For 8 crystals that contain platinum, we calculated the density, maximum zone-centre phonon frequency without LO shift and formation energy with LDA, using the unnamed plane-wave code, and gathered the results in the table. The mean atomic mass is simply worked out from the formula, not calculated like the other properties.

| crystal | structure | density (g/cm³) | max. phonon at Γ, no LO shift (cm⁻¹) | formation energy (eV/atom) | mean atomic mass (u) |
|---|---|---|---|---|---|
| PtS2 | CdI2 type | 8.7 | 335.03 | -0.55 | 86.40 |
| PtSe2 | CdI2 type | 10.1 | 220.85 | -0.43 | 117.67 |
| PdPtSi2 | Pmc2_1 | 10.3 | 401.46 | -0.69 | 89.42 |
| PtTe2 | CdI2 type | 10.5 | 173.21 | -0.42 | 150.09 |
| FeCo2Pt | C2/m | 13.2 | 270.55 | 0.00 | 92.20 |
| Pt2SiGe | Pmc2_1 | 13.3 | 389.37 | -0.61 | 122.72 |
| FePt | CsCl type | 15.7 | 170.36 | 0.05 | 125.46 |
| NbPt3 | Cu3Au type | 18.6 | 174.18 | -0.55 | 169.54 |

No crystal in the table exceeds the maximum zone-centre phonon frequency without LO shift of PdPtSi2, at 401.46 cm⁻¹, and none falls below that of FePt, at 170.36 cm⁻¹. Look down the table and a trend appears: crystals whose formation energy is higher usually have a maximum zone-centre phonon frequency without LO shift that is lower. Not every crystal fits. FeCo2Pt has a formation energy of 0.00 eV/atom and NbPt3 one of -0.55 eV/atom, so the formation energy of FeCo2Pt is higher. Yet the maximum zone-centre phonon frequency without LO shift of FeCo2Pt is higher: 270.55 cm⁻¹ against 174.18 cm⁻¹. In PtS2 335.03 cm⁻¹, PtSe2 220.85 cm⁻¹, PtTe2 173.21 cm⁻¹, one element moves down its group while the rest stay the same, and each step lowers the maximum zone-centre phonon frequency without LO shift.